Results for crystals of space group P3: formation energy and net spin moment per atom

For 15 crystals of space group P3, the formation energy and net spin moment per atom were calculated in VASP at the PBE+U level and are listed in the table. Only the mean atomic mass is not a calculated value. It is derived from the formula.

| crystal | mean atomic mass (u) | formation energy (eV/atom) | net moment per atom (μB) |
|---|---|---|---|
| Gd6CdSi2Te14 | 126.02 | -1.192 | 0.000 |
| Mn2Tl14O9 | 124.61 | -0.923 | 0.000 |
| Mn2Ag14O9 | 70.56 | -0.500 | 0.004 |
| MnAg2I6O18 | 48.89 | -0.860 | 0.111 |
| La3Fe5SiO14 | 41.22 | -2.651 | 0.217 |
| Y3Fe5GeO14 | 36.63 | -2.481 | 0.217 |
| LiLaV3O8 | 32.82 | -2.772 | 0.231 |
| K3Na11Co2O9 | 25.28 | -1.403 | 0.240 |
| Na11Li3Co2O9 | 21.42 | -1.527 | 0.240 |
| K14MnNiO9 | 32.20 | -1.319 | 0.280 |
| La3Ni5SiO14 | 41.84 | -2.177 | 0.304 |
| Na14MnCoO9 | 23.19 | -1.515 | 0.320 |
| Li14MnCoO9 | 14.20 | -1.999 | 0.320 |
| Na11Fe2Ag3O9 | 33.29 | -1.298 | 0.400 |
| BaSr2Mn6O12 | 39.72 | -2.282 | 1.143 |

There is a general tendency for the mean atomic mass to be lower in crystals where the net spin moment per atom is larger. BaSr2Mn6O12 and Na11Li3Co2O9 break the pattern. BaSr2Mn6O12 has the larger net spin moment per atom, 1.143 μB to 0.240 μB, but its mean atomic mass is higher, 39.72 u to 21.42 u.